Table of calculated band gaps: crystals of 5 elements

The table reports band gaps for 12 crystals of 5 elements. These values were not measured but calculated, with r2SCAN in Quantum ESPRESSO. Prior to these calculations, the structures were relaxed with PBEsol. The mean atomic mass is not a result of the calculations but follows directly from the chemical formula.

| crystal | band gap (eV) | mean atomic mass (u) |
|---|---|---|
| HfTiNbVSi8 (Cm) | 0.00 | 49.57 |
| Rb4KNaAu2O2 (P4/mmm) | 0.57 | 82.99 |
| CsRbMnHgF6 (P4/nmm) | 1.24 | 58.79 |
| Y2Ti4AgAuO12 (Pm) | 1.76 | 43.31 |
| BaSrZnWO6 (F-43m) | 3.03 | 57.02 |
| BaSrHfTiO6 (Pmm2) | 3.07 | 54.73 |
| Ti2NbVCr2N6 (P3m1) | 0.00 | 35.63 |
| CsRbNaScF6 (P4/nmm) | 7.98 | 40.03 |
| Mn6ZnAgCN (P4mm) | 0.00 | 52.89 |
| ZrTiCoNiO6 (R3) | 0.00 | 35.27 |
| Cs2Rb2CuIrC4 (P3m1) | 0.90 | 74.06 |
| HfTiWMoSi4 (Pmm2) | 0.00 | 77.31 |

A mean band gap of 3.37 eV is obtained for the 3 crystals that contain caesium, and one of 0.94 eV for the rest. The band gap and the mean atomic mass do not appear to be related in any systematic way here.